Calculated Fermi velocity and density of states near the Fermi level of crystals that contain indium

The Fermi velocity and density of states near the Fermi level given here for 11 crystals that contain indium were calculated, with optB88-vdW as the method and SIESTA as the code. The mean atomic mass is not a result of the calculations. It follows directly from the formula.

| crystal | structure | mean atomic mass (u) | mean Fermi velocity (×10⁵ m/s) | DOS within 0.2 eV of the Fermi level (states/eV per atom) |
|---|---|---|---|---|
| InAg | CsCl type | 111.3 | 12.01 | 0.40 |
| InAg3 | I4/mmm | 109.6 | 11.99 | 0.30 |
| InAg | R-3m | 111.3 | 11.67 | 0.37 |
| In2Pd | I4/mmm | 112.0 | 11.09 | 0.25 |
| In2SbAs | P-4m2 | 106.6 | 9.21 | 0.44 |
| InSb | P4/mmm | 118.3 | 8.88 | 0.54 |
| NaIn | Fd-3m | 68.9 | 7.43 | 0.26 |
| AlInAsN | Pmm2 | 57.7 | 6.61 | 0.24 |
| In2CO | P3m1 | 64.4 | 4.06 | 0.20 |
| LaIn | CsCl type | 126.9 | 3.35 | 0.62 |
| InN | rock salt | 64.4 | 2.71 | 0.16 |

At the top of the range in density of states near the Fermi level sits LaIn with 0.62 states/eV per atom, and at the bottom InN with 0.16 states/eV per atom. In most cases, the crystal with the higher density of states near the Fermi level also has the higher mean atomic mass. Against the tendency, the mean atomic mass of In2SbAs is lower than that of In2Pd (106.6 u against 112.0 u), even though In2SbAs has the higher density of states near the Fermi level (0.44 states/eV per atom against 0.25 states/eV per atom).